We calculated the Poisson's ratio, elastic constant C11 and mean nearest-neighbour distance of 8 crystals of space group Fm-3m. The method was PET-OMat-S, and the program was UPET.

```
crystal,Poisson's ratio,C11 (GPa),mean nearest-neighbour distance (Å)
InPd6Sn,0.354,176.3,2.855
VAu7,0.441,144.4,2.927
Au7Pd,0.450,150.7,2.918
MnCo6O8,0.315,223.8,2.046
K2SiF6,0.311,30.9,1.991
Al7Pt,0.325,153.7,2.807
WMoO6,0.259,538.4,1.911
BaLaNi2S6,0.398,128.7,2.492
```

In most cases, a crystal with a higher Poisson's ratio also has a larger mean nearest-neighbour distance. This is a tendency, not a law. Compare Au7Pd and VAu7: Poisson's ratio 0.450 and 0.441, mean nearest-neighbour distance 2.918 Å and 2.927 Å. Here the crystal with the higher Poisson's ratio has the smaller mean nearest-neighbour distance, against the trend. The mean nearest-neighbour distance ranges from 1.911 Å for WMoO6 to 2.927 Å for VAu7.